### The mean nearest-neighbour distance and minimum optical phonon frequency of crystals that contain oxygen

Below are 11 crystals that contain oxygen with their mean nearest-neighbour distance and minimum optical phonon frequency. Every value comes from a vdW-DF-cx calculation in SIESTA.

| crystal | structure | mean nearest-neighbour distance (Å) | min. optical phonon at Γ (cm⁻¹) |
|---|---|---|---|
| ZrO2 | P4_2/nmc | 2.0859 | 115.00 |
| SnO2 | P4_2/nmc | 2.0779 | 74.96 |
| CoO2 | CdI2 type | 1.8655 | 457.70 |
| WSnO5 | I4mm | 1.8634 | -172.18 |
| MgZn2O3 | P3m1 | 1.9829 | 75.18 |
| LiTlSO | P4/nmm | 2.3741 | -91.88 |
| W2MoO9 | Cmmm | 1.9093 | -369.51 |
| ZnCoO2 | P-6m2 | 1.9616 | 45.01 |
| LiCoO2 | R-3m | 1.9652 | 278.93 |
| BaTiO3 | cubic perovskite | 2.1577 | -175.16 |
| HfO2 | P4_2/nmc | 2.0659 | 86.46 |

The largest mean nearest-neighbour distance belongs to LiTlSO (2.3741 Å), the smallest mean nearest-neighbour distance to WSnO5 (1.8634 Å). Knowing the minimum optical phonon frequency of a crystal here says little about its mean nearest-neighbour distance. A negative value in the frequency column is an imaginary frequency by convention. It indicates that this form of the structure is not stable.